**Sheets that contain germanium: calculated mean nearest-neighbour distance and energy above the bulk**

The entries of the following table give the mean nearest-neighbour distance and energy above the bulk of 9 sheets that contain germanium, as computed with MACE-MPA-0+D3(BJ) in MACE.

```
crystal             form  mean nearest-neighbour distance (Å)  energy above the bulk (J/m²)
Ge2CO2          2 layers                               1.8615                          0.79
Hg2GeO4         2 layers                               1.8574                          0.70
GeP         single layer                               2.3610                          0.59
SiGe5P6     single layer                               2.3351                          0.57
Cr2SiGeTe6  single layer                               2.5552                          0.44
GeSnSe4         2 layers                               2.6054                          0.40
Y2GeI2      single layer                               2.9898                          0.32
NaGeI3      single layer                               2.7980                          0.31
CdGeI4          2 layers                               2.9968                          0.21
```

On the whole, the energy above the bulk runs against the mean nearest-neighbour distance, with crystals of larger mean nearest-neighbour distance mostly showing a lower energy above the bulk. A counterexample is provided by Ge2CO2, whose mean nearest-neighbour distance of 1.8615 Å is larger than the 1.8574 Å of Hg2GeO4, while its energy above the bulk of 0.79 J/m² is higher than that of Hg2GeO4, which is 0.70 J/m². Averaged over the 3 crystals that contain iodine, the energy above the bulk is 0.28 J/m², compared with 0.58 J/m² for the others.